Overview of band gap and surface energy for films with (11-20) faces

For 12 films with (11-20) faces we calculated the band gap and surface energy with PBEsol in VASP 6.6.1, and the results are in the table below.

| crystal | crystal structure | film | band gap (eV) | surface energy (J/m²) |
|---|---|---|---|---|
| GeSnTe2(11-20) | C2/m | 8.6 Å | 0.3 | 0.31 |
| AlGaIn3P5(11-20) | R3m | 4.0 Å | 1.8 | 0.60 |
| LaCuO2(11-20) | R-3m | 7.6 Å | 2.1 | 0.76 |
| Si3C(11-20) | R3m | 10.0 Å | 0.0 | 0.98 |
| InCuO2(11-20) | R-3m | 8.3 Å | 0.3 | 0.98 |
| RhF3(11-20) | R-3c | 4.9 Å | 0.2 | 1.14 |
| HfMoN2(11-20) | P-6m2 | 5.4 Å | 0.0 | 1.18 |
| InN(11-20) | wurtzite | 8.8 Å | 0.4 | 1.45 |
| InAlN2(11-20) | R-3m | 7.7 Å | 0.0 | 2.06 |
| ZrBeSi(11-20) | P6_3/mmc | 7.4 Å | 0.0 | 2.54 |
| NbN(11-20) | WC type | 10.3 Å | 0.0 | 3.21 |
| WMoB4(11-20) | R3m | 9.0 Å | 0.0 | 3.34 |

The highest surface energy in the table belongs to WMoB4(11-20) (3.34 J/m²), the lowest surface energy to GeSnTe2(11-20) (0.31 J/m²). There is a rough trend that the surface energy is lower where the band gap is larger. The trend breaks for InN(11-20) and Si3C(11-20). InN(11-20) has a band gap of 0.4 eV and Si3C(11-20) one of 0.0 eV, yet the surface energy is 1.45 J/m² for InN(11-20) and 0.98 J/m² for Si3C(11-20), so higher for InN(11-20).